# Crystals that contain antimony: elastic constant C44 and elastic constant C33

This table records the elastic constant C44 and elastic constant C33 obtained for 10 crystals that contain antimony. All values were calculated with PET-OMat-S in UPET 0.3.1.

| crystal | C44 (GPa) | C33 (GPa) |
|---|---|---|
| K4BeSb2 (R-3m) | 2 | 32.2 |
| LiAgSnSb2 (P-4m2) | 17 | 39.8 |
| InTlSbN (P3m1) | 0 | 47.0 |
| AlIn2Sb3 (I-4m2) | 28 | 56.9 |
| CoSnSb2 (R3m) | 2 | 61.7 |
| InAuSb2 (P3m1) | 5 | 69.6 |
| Ga3In4Sb7 (R3m) | 18 | 75.8 |
| YCd4SbO4 (P4/mmm) | 30 | 100.6 |
| MnFeSb (P-62m) | 35 | 102.6 |
| In3SbPN (P3m1) | 18 | 109.4 |

The calculated elastic constant C33 was highest for In3SbPN (109.4 GPa) and lowest for K4BeSb2 (32.2 GPa). As a tendency, the elastic constant C44 was higher for crystals with a higher elastic constant C33. CoSnSb2 and LiAgSnSb2 did not follow this tendency. CoSnSb2 had the higher elastic constant C33 of the two (61.7 GPa against 39.8 GPa), but its elastic constant C44 of 2 GPa was lower than the 17 GPa of LiAgSnSb2.